Data set: selenium vacancies in crystals that contain sulfur and their outward shift of the neighbours and maximum gap near the Fermi level

Below are 12 selenium vacancies in crystals that contain sulfur. Their outward shift of the neighbours and maximum gap near the Fermi level were computed at the PBEsol level with the unnamed code.

| crystal | crystal structure | defect | mean outward shift of neighbours (Å) | max. gap near the Fermi level (eV) |
|---|---|---|---|---|
| Li2In2SeS3 | C2 | Se vacancy, cell of 47 atoms | -0.12 | 2.13 |
| MgCdSeS | P3m1 | Se vacancy, cell of 35 atoms | -0.32 | 1.56 |
| MgZn4Se4S | R3m | Se vacancy (site 3 of 4), cell of 29 atoms | -0.31 | 1.56 |
| Zn6Se5S | P3m1 | Se vacancy (site 5 of 5), cell of 35 atoms | -0.32 | 1.39 |
| Ga2Se2S | Imm2 | Se vacancy, cell of 44 atoms | -0.12 | 1.29 |
| Cd3Se2S | Cm | Se vacancy (site 3 of 4), cell of 35 atoms | -0.32 | 1.27 |
| Cd4SeS3 | P3m1 | Se vacancy, cell of 31 atoms | -0.24 | 1.11 |
| Mg2SeS | C2/m | Se vacancy, −2.4% biaxial strain in the (11-20) plane, cell of 71 atoms | -0.16 | 0.96 |
| Sn2SeS3 | – | Se vacancy, sheet, cell of 35 atoms | 0.09 | 0.63 |
| Hf3SnSe2S6 | – | Se vacancy, sheet, cell of 35 atoms | 0.19 | 0.63 |
| MgPb5Se4S2 | P-1 | Se vacancy (next to 6 Pb), cell of 35 atoms | -0.10 | 0.23 |
| GeSnSeS | R3m | Se vacancy, cell of 27 atoms | -0.01 | 0.22 |

A tendency appears when we sort by the outward shift of the neighbours. As the outward shift of the neighbours becomes larger, the maximum gap near the Fermi level mostly becomes smaller. The Se vacancy in Li2In2SeS3 and the Se vacancy in Cd3Se2S run against this tendency. Although the Se vacancy in Li2In2SeS3 has the larger outward shift of the neighbours (-0.12 Å, compared with -0.32 Å for the Se vacancy in Cd3Se2S), its maximum gap near the Fermi level of 2.13 eV is larger than the 1.27 eV of the Se vacancy in Cd3Se2S. Split the table into two groups. The 3 crystals that contain tin have a mean outward shift of the neighbours of 0.09 Å. The others have a mean of -0.22 Å.